All entries in the table come from HSE06 calculations in the unnamed code and give the change in volume per atom, distance to the site's neighbours and gap between filled and empty levels of 7 point defects in crystals that contain lead.

```
crystal,crystal structure,defect,change in volume (%),mean distance to neighbours (Å),gap between filled and empty levels (eV)
MgPb5Se4S2,C2/m,"Sb-doped, cell of 48 atoms",-0.38,2.91,0.00
Pb3O4,Pbam,"Al-doped, cell of 28 atoms",-4.69,1.99,0.00
PbSe,rock salt,6.25% Na,-1.14,3.07,0.00
PbSe2,I4/mcm,"P-doped, cell of 24 atoms",-0.70,2.26,0.00
Sn3PbTe4,Cmmm,"Cl-doped, cell of 32 atoms",-0.24,3.23,0.00
PbO2,rutile,3.12% C,1.40,2.27,0.14
PbTiO3,P4mm,25% V,0.84,1.90,3.32
```

The largest change in volume per atom in the table belongs to PbO2 with 3.12% C (1.40 %), the smallest change in volume per atom to Al-doped Pb3O4 (-4.69 %). The gap between filled and empty levels is usually larger where the change in volume per atom is larger. Exceptions exist. One is PbO2 with 3.12% C, whose change in volume per atom of 1.40 % is larger than the 0.84 % of PbTiO3 with 25% V, while its gap between filled and empty levels of 0.14 eV is smaller than the 3.32 eV of PbTiO3 with 25% V.